This table contains calculated values of density and mean nearest-neighbour distance for 10 crystals that contain selenium. The calculations used revPBE+D3(BJ) and were carried out in CP2K. Mean atomic mass is listed for reference. It is determined by the formula and not by the calculations. The calculations leave open whether every crystal here can be made. Several may exist only on paper.

```
crystal      structure  mean atomic mass (u)  density (g/cm³)  mean nearest-neighbour distance (Å)
K5NaSe3          P-62m                    51             2.43                               3.0694
BiSbTe2Se          R3m                   133             7.36                               3.0082
NaBiSe2           R-3m                    97             6.29                               2.9453
AgBiSe2       I4_1/amd                   119             8.24                               2.8403
CuBiSe2           R-3m                   108             8.37                               2.7093
InSe             P-6m2                    97             5.58                               2.6614
SrSbSe2F        P4/nmm                    77             5.43                               2.6099
GaIn2Cu3Se6      P-4m2                    80             5.71                               2.4363
BaSeO4           F-43m                    47             4.04                               1.9346
SrSeO4           F-43m                    38             3.53                               1.9193
```

Of all entries, CuBiSe2 has the highest density, 8.37 g/cm³, and K5NaSe3 the lowest, 2.43 g/cm³. The data show a tendency for a higher mean atomic mass to go with a higher density. The tendency does not hold for BiSbTe2Se compared with CuBiSe2. Although the mean atomic mass of BiSbTe2Se is higher (133 u against 108 u), its density, 7.36 g/cm³, is lower than the 8.37 g/cm³ of CuBiSe2. The volume per atom is 29.98 Å³ for BiSbTe2Se and 21.34 Å³ for CuBiSe2. This difference accounts for the lower density of BiSbTe2Se, despite its heavier atoms, because density equals mean atomic mass over volume per atom. Of the crystals in the table, 4 contain bismuth. Their mean density is 7.56 g/cm³, compared with 4.45 g/cm³ for the others.